Calculated surface energy and minimum direct gap for films with (100) faces

Values of surface energy and minimum direct gap for 7 films with (100) faces follow. They were calculated with PBE in GPAW.

| crystal | crystal structure | film | surface energy (J/m²) | minimum direct gap (eV) |
|---|---|---|---|---|
| CsRbGa2S4(100) | C2 | 14.1 Å | 0.15 | 2.7 |
| BaHCl(100) | P4/nmm | 4.4 Å | 0.33 | 4.1 |
| HfTiO4(100) | Pmn2_1 | 5.9 Å | 0.34 | 4.1 |
| Ga3SbAs2(100) | I-4m2 | 4.2 Å | 0.40 | 1.0 |
| Ga2O3(100) | C2/m | 6.1 Å | 0.56 | 2.0 |
| Nb2O5(100) | C2/m | 13.0 Å | 0.63 | 2.3 |
| HfGeO4(100) | Cmmm | 9.8 Å | 0.93 | 0.5 |

As the minimum direct gap rises, the surface energy mostly falls. Compared with Ga3SbAs2(100), Nb2O5(100) has the larger minimum direct gap (2.3 eV against 1.0 eV), yet its surface energy of 0.63 J/m² is higher than the 0.40 J/m² of Ga3SbAs2(100).